## Films with (11-20) faces and their ionisation energy and minimum direct gap

VASP calculations with HSE06 supplied the ionisation energy and minimum direct gap of the 18 films with (11-20) faces tabulated below. Relaxed structures served as input, obtained beforehand with PBE.

| crystal | crystal structure | film | ionisation energy (eV) | minimum direct gap (eV) |
|---|---|---|---|---|
| Ge(11-20) | P6_3/mmc | 8.1 Å, H-capped | 5.1 | 2.26 |
| ZnTe(11-20) | wurtzite | 10.9 Å | 5.8 | 2.69 |
| Mg2SeS(11-20) | P3m1 | 6.2 Å | 6.7 | 3.82 |
| K4BeAsP(11-20) | R3m | 8.5 Å | 2.9 | 0.71 |
| Si3Sn(11-20) | R3m | 10.2 Å, H-capped | 5.0 | 1.63 |
| MgPbSeS(11-20) | R3m | 8.1 Å | 5.7 | 2.78 |
| Li2Zn2AsP(11-20) | R3m | 8.3 Å | 4.5 | 1.94 |
| K2BrCl(11-20) | R-3m | 9.2 Å | 6.5 | 5.11 |
| Hg3TeSeS(11-20) | P3m1 | 4.5 Å | 5.9 | 1.94 |
| In2AsP(11-20) | R3m | 6.4 Å | 5.4 | 1.50 |
| B2PN(11-20) | P3m1 | 4.3 Å | 6.0 | 1.67 |
| AlN(11-20) | P6_3/mmc | 6.6 Å | 5.6 | 3.08 |
| MgCd2Te3(11-20) | P3m1 | 4.6 Å | 6.1 | 2.98 |
| SiGe3(11-20) | P3m1 | 6.0 Å, H-capped | 5.5 | 3.00 |
| Al4C3(11-20) | R-3m | 8.4 Å | 5.2 | 1.89 |
| MgZnO2(11-20) | R-3m | 6.1 Å | 5.9 | 2.51 |
| CuAgCl2(11-20) | P3m1 | 3.9 Å | 6.2 | 2.98 |
| Cd2AsBr(11-20) | P3m1 | 9.0 Å | 5.5 | 1.52 |

Between K4BeAsP(11-20), at 0.71 eV, and K2BrCl(11-20), at 5.11 eV, lie all other minimum direct gaps of the table. The ionisation energy and the minimum direct gap mostly rise together in this table. Against the trend, B2PN(11-20) combines a higher ionisation energy than SiGe3(11-20) (6.0 eV versus 5.5 eV) with a smaller minimum direct gap (1.67 eV versus 3.00 eV). Averaged over the 4 crystals that contain arsenic, the minimum direct gap is 1.42 eV, against 2.74 eV for the rest.